### Results for films with (11-20) faces: band gap, surface energy and work function

Using PBEsol in VASP, we obtain the band gap, surface energy and work function of 6 films with (11-20) faces. The table below lists the results.

\begin{tabular}{lrrrrr}
\hline
crystal & crystal structure & film & band gap (eV) & surface energy (J/m²) & work function (eV) \\
\hline
LiCdO2(11-20) & R-3m & 4.8 Å & 0.0 & 0.967 & 5.4 \\
CuIr(11-20) & WC type & 6.6 Å & 0.0 & 2.514 & 4.8 \\
B2PN(11-20) & R3m & 10.1 Å & 0.0 & 0.586 & 4.8 \\
SnPb(11-20) & R-3m & 10.2 Å & 0.0 & 0.417 & 3.8 \\
MgCu3(11-20) & R-3m & 8.1 Å & 0.0 & 1.062 & 3.7 \\
ZrHf5(11-20) & P-6m2 & 9.5 Å & 0.0 & 1.991 & 3.2 \\
\hline
\end{tabular}

The table shows no clear relation between the work function and the surface energy. The surface energy is highest for CuIr(11-20), at 2.514 J/m², and lowest for SnPb(11-20), at 0.417 J/m².